Calculated distance to the site's neighbours and change in volume per atom of point defects in crystals that contain nitrogen

For 17 point defects in crystals that contain nitrogen, the distance to the site's neighbours and change in volume per atom were calculated with SevenNet-0. The calculations were run in SevenNet, and the results are collected in the table below.

\begin{tabular}{lrrrr}
\hline
crystal & crystal structure & defect & mean distance to neighbours (Å) & change in volume (\%) \\
\hline
HfSi2N4 & Cc & O-doped, cell of 28 atoms & 1.80 & 0.048 \\
Al4Ga4P3N5 & Pm & 20\% C & 2.01 & 0.455 \\
B7PN6 & I-4m2 & 14.3\% Ge & 2.09 & 11.389 \\
Li2PNO6 & R32 & Zn-doped, cell of 40 atoms & 2.16 & -0.732 \\
Si2GeN4 & Imma & In-doped, cell of 28 atoms & 2.17 & 4.167 \\
Ti3CN2 & P2\_1/m & 25\% B & 2.18 & 2.752 \\
Ti4AlN3 & P6\_3/mmc & 4.17\% Mn & 2.19 & -0.349 \\
HfTi4N5 & R-3m & O-doped, cell of 40 atoms & 2.22 & -0.168 \\
ScIn3N4 & P-43m & O-doped, cell of 32 atoms & 2.22 & -0.357 \\
TaNbVN3 & P3m1 & Hf-doped, cell of 24 atoms & 2.24 & 0.571 \\
TaNbN2 & Imm2 & 5\% B & 2.28 & 1.050 \\
TaNb3N4 & P-6m2 & O-doped, cell of 32 atoms & 2.28 & -0.237 \\
YSc2N3 & P-3m1 & 16.7\% C & 2.31 & 1.474 \\
ScAlIn2N4 & P2/m & Cd-doped, −1\% biaxial strain in the (001) plane, cell of 32 atoms & 2.35 & 0.163 \\
ScAlN2 & P3m1 & S-doped, cell of 36 atoms & 2.42 & 3.442 \\
Zr2HfN3 & P-3m1 & 8.33\% F & 2.44 & 0.850 \\
YInN2 & Imm2 & Cd-doped, cell of 32 atoms & 2.48 & -0.767 \\
\hline
\end{tabular}

There is no discernible relation between the distance to the site's neighbours and the change in volume per atom in these data.